## Distance to the site's neighbours and maximum atomic spin moment across a set of point defects in crystals that contain cobalt

The table covers 15 point defects in crystals that contain cobalt. For each one it lists the distance to the site's neighbours and maximum atomic spin moment, as calculated in Quantum ESPRESSO with PBEsol.

```
crystal	crystal structure	defect	mean distance to neighbours (Å)	max. spin moment of an atom (μB)
AlCoCu	half-Heusler	12.5% Zn	2.3605	0.86
ZrVCoSi2	I-4m2	10% Ge	2.3944	0.89
CoRu	P3m1	25% Fe	2.5526	1.51
Al2CoRu	R-3m	Fe-doped, cell of 32 atoms	2.6846	1.77
Co5Pd	P4/mmm	20% Cu	2.5232	1.79
Co3Ni3Pt2	P4mm	16.7% Zn	2.5934	1.86
NaCoCl3	Cmcm	Pb-doped, cell of 30 atoms	2.9437	2.38
Fe7Co	Im-3m	14.3% Zn	2.4475	2.52
YCo5	P6/mmm	6.67% Fe	2.4092	2.52
MnCoP	Pnma	12.5% S	2.3268	2.55
FeCo2Ni	P4/mmm	25% Au	2.5572	2.66
Fe5Co4Ni	P4/mmm	20% Cu	2.4496	2.73
CrCo2Si	Heusler	Mn-doped, cell of 32 atoms	2.4101	2.84
Al2CoCu	P4/mmm	12.5% Mn	2.6618	3.04
MnCoNi3Pt3	P4mm	16.7% Fe	2.5869	3.30
```

In this table there is no clear relation between distance to the site's neighbours and maximum atomic spin moment. The distance to the site's neighbours runs from 2.3268 Å for MnCoP with 12.5% S up to 2.9437 Å for Pb-doped NaCoCl3.